# Worked example: net spin moment per atom and Fermi velocity of crystals of four elements

In this exercise we work with 11 crystals of four elements, whose net spin moment per atom and Fermi velocity were computed at the PBEsol level in FLEUR. The crystal structures used here had previously been relaxed with PBE.

| crystal | net moment per atom (μB) | mean Fermi velocity (×10⁵ m/s) |
|---|---|---|
| GdCdHgPt (F-43m) | 1.79 | 6.6 |
| FeCoNiPt (P4mm) | 1.41 | 2.6 |
| MnCoNiPb (F-43m) | 1.29 | 3.1 |
| MnCoNiSn (F-43m) | 1.24 | 3.2 |
| MnCoNiGe (F-43m) | 1.20 | 2.9 |
| MnCoNiSi (F-43m) | 1.15 | 2.9 |
| GaFeNiPt (F-43m) | 0.84 | 2.8 |
| AlCoAgRu (F-43m) | 0.48 | 2.5 |
| TiAlCoIr (P4mm) | 0.23 | 2.5 |
| TiVMnCo (P4mm) | 0.19 | 2.2 |
| GaNiPtRe (F-43m) | 0.00 | 2.5 |

Reading down the column, GdCdHgPt has the largest net spin moment per atom, 1.79 μB, and GaNiPtRe the smallest, 0.00 μB. Next, set Fermi velocity against net spin moment per atom. On the whole, the crystals with a higher Fermi velocity are those with a larger net spin moment per atom. MnCoNiGe runs against this trend. Its Fermi velocity is higher than that of FeCoNiPt (2.9 ×10⁵ m/s against 2.6 ×10⁵ m/s), yet its net spin moment per atom is smaller (1.20 μB against 1.41 μB). Along MnCoNiSi 1.15 μB, MnCoNiGe 1.20 μB, MnCoNiSn 1.24 μB, MnCoNiPb 1.29 μB, where one element moves down its group, the net spin moment per atom goes up with each step.